Net spin moments per atom in a set of crystals that contain aluminium

The table below lists the net spin moments per atom of 10 crystals that contain aluminium, as calculated with vdW-DF-cx in SIESTA. Before the present calculations, all structures were relaxed with PBEsol. The mean atomic mass is included for reference. It is derived from the formula, not from the calculations.

| crystal | structure | mean atomic mass (u) | net moment per atom (μB) |
|---|---|---|---|
| Mg2Mn3AlSe8 | R-3m | 62 | 0.9 |
| Mg2Mn3AlTe8 | R-3m | 90 | 0.8 |
| MnAlFe2 | Heusler | 48 | 0.5 |
| Mg2Mn3AlS8 | R-3m | 35 | 0.5 |
| AlCoNiCu | P4mm | 52 | 0.4 |
| La2AlFeO6 | R-3 | 46 | 0.4 |
| AlGaCo2Cu2Ru2 | P4mm | 68 | 0.3 |
| AlCoCuRu | P4mm | 63 | 0.3 |
| Ti2AlGaO6 | R3 | 29 | 0.2 |
| Al2FeIr | Heusler | 76 | 0.1 |

Sorting the crystals by net spin moment per atom gives no recognizable order in the mean atomic mass.